Lattice parameter a and band gap for a set of crystals of space group R3

Calculations with RPBE in GPAW provided the lattice parameter a and band gap of the 7 crystals of space group R3 in the table. The column of mean atomic masses follows from the formulas and requires no calculation of the crystals.

| crystal | a (Å) | band gap (eV) | mean atomic mass (u) |
|---|---|---|---|
| Ru4Si3Ge | 6.763 | 0.17 | 70.1 |
| Ru4Si3Pb | 6.865 | 0.00 | 87.0 |
| Mg2TiSiO6 | 5.008 | 3.34 | 22.1 |
| Al3InO6 | 5.048 | 3.43 | 29.2 |
| AlIn3O6 | 5.425 | 1.55 | 46.7 |
| Ru4Si3C | 6.827 | 0.00 | 62.6 |
| Li2TaNbO6 | 5.253 | 3.52 | 38.4 |

Ru4Si3Pb has the largest lattice parameter a of all entries, 6.865 Å, while Mg2TiSiO6 has the smallest lattice parameter a, 5.008 Å. In general, the lattice parameter a is larger where the mean atomic mass is higher. An exception is Ru4Si3Ge: its mean atomic mass is higher than that of Ru4Si3C (70.1 u against 62.6 u), yet its lattice parameter a is smaller (6.763 Å against 6.827 Å).